For 11 single layers, the effective electron mass and band gap were computed at the r2SCAN level with VASP 6.6.1. The results are collected in the table. Prior to these calculations, all structures were relaxed using LDA.

| crystal | electron mass (mₑ) | band gap (eV) |
|---|---|---|
| ScBiTeSeS | 0.416 | 0.832 |
| Cd2SeS | 0.448 | 0.840 |
| Sb2Se3 | 0.144 | 1.033 |
| Bi2TeSeS | 0.128 | 1.264 |
| MnSnP2SeS5 | 1.175 | 1.390 |
| Sb2S3 | 0.210 | 1.406 |
| MnSnP2S6 | 1.482 | 1.479 |
| Al4TeSe2S | 0.441 | 1.919 |
| In4TeSe2S | 0.236 | 2.024 |
| Ga4TeSe2S | 0.254 | 2.047 |
| ZrHfBr2N2 | 0.561 | 2.144 |

No systematic connection is found between the effective electron mass and the band gap of the crystals listed. Among the crystals listed, MnSnP2S6 has the largest effective electron mass, at 1.482 mₑ, and Bi2TeSeS the smallest, at 0.128 mₑ.